# Point defects in crystals that contain selenium, calculated gap between filled and empty levels and outward shift of the neighbours

The table lists gap between filled and empty levels and outward shift of the neighbours for 10 point defects in crystals that contain selenium. All values were calculated at the rev-vdW-DF2 level with VASP 6.6.1.

| crystal | crystal structure | defect | gap between filled and empty levels (eV) | mean outward shift of neighbours (Å) |
|---|---|---|---|---|
| Sn2SeS3 | P3m1 | Se vacancy, cell of 23 atoms | 0.1 | 0.0 |
| W2Mo2Te3Se5 | P3m1 | Mo-on-W antisite (next to 6 Se), cell of 36 atoms | 0.1 | 0.0 |
| PdSeS | P2_1/c | Pd vacancy (site 2 of 2), cell of 23 atoms | 0.0 | 0.1 |
| PbSe | rock salt | Pb vacancy, cell of 31 atoms | 0.0 | 0.0 |
| GeSe | R3m | Se-on-Ge antisite, cell of 32 atoms | 0.0 | 0.2 |
| WMoSe4 | C2/m | W-on-Se antisite (site 4 of 4), cell of 24 atoms | 0.0 | −0.1 |
| GeSb2Se4 | R3m | Ge-on-Se antisite (next to 3 Ge), cell of 28 atoms | 0.0 | −0.1 |
| GaInSe2 | R3m | Ga vacancy, cell of 27 atoms | 0.0 | −0.6 |
| ZrSeS | P3m1 | Se vacancy, cell of 26 atoms | 0.0 | 0.3 |
| PtSn3Se8 | P-3m1 | Pt-on-Sn antisite (site 2 of 2), cell of 36 atoms | 0.0 | −0.2 |

- Of all entries, the Se vacancy in ZrSeS has the largest outward shift of the neighbours, 0.3 Å. The Ga vacancy in GaInSe2 has the smallest one, −0.6 Å.
- Knowing the gap between filled and empty levels tells little about the outward shift of the neighbours here.
- The 3 crystals that contain sulfur have a mean outward shift of the neighbours of 0.1 Å. The others average −0.1 Å.